Summary of minimum direct gap, ionisation energy and electron affinity for films that contain phosphorus

For 12 films that contain phosphorus, the minimum direct gap, ionisation energy and electron affinity were calculated with r2SCAN, using VASP 6.6.1, and are summarised in the table.

```
crystal             crystal structure    film  minimum direct gap (eV)  ionisation energy (eV)  electron affinity (eV)
AlGaIn2P4(010)                     Cm   8.1 Å                      2.0                     5.7                   3.980
AlInAsP(100)                   Pmn2_1   8.2 Å                      1.8                     5.6                   3.922
GaP(110)                  zinc blende   9.7 Å                      1.9                     5.6                   4.309
Cd2PCl(11-20)                    P3m1   6.4 Å                      1.4                     5.5                   4.098
Al2In3As3P2(11-20)                R3m   8.3 Å                      1.8                     5.5                   3.886
Ga3As2P(100)                    I-4m2   4.0 Å                      1.9                     5.5                   3.593
Al5SbAs3P(010)                     Cm   6.1 Å                      0.6                     5.5                   4.985
Al4SbAsP2(11-20)                  R3m   8.1 Å                      1.5                     5.4                   4.174
Al3Ga2Sb4P(11-20)                 R3m   4.2 Å                      1.8                     5.4                   3.656
In5Sb2P3(11-20)                   R3m   8.7 Å                      1.3                     5.1                   3.825
B2PN(11-20)                       R3m   8.6 Å                      1.3                     5.0                   4.425
Ba3P4(010)                       Fdd2  13.8 Å                      0.7                     2.9                   2.179
```

For AlGaIn2P4(010), a minimum direct gap of 2.0 eV is obtained, the largest in the table. The smallest, 0.6 eV, is obtained for Al5SbAs3P(010). Crystals with a larger minimum direct gap tend to have a higher ionisation energy as well, though not without exceptions. One departure from this is found for Al4SbAsP2(11-20) compared with Al5SbAs3P(010). The minimum direct gap is larger for Al4SbAsP2(11-20) (1.5 eV against 0.6 eV), but the ionisation energy is lower (5.4 eV against 5.5 eV). If the table is divided, the 4 crystals that contain gallium give a mean minimum direct gap of 1.9 eV, and the others give 1.3 eV.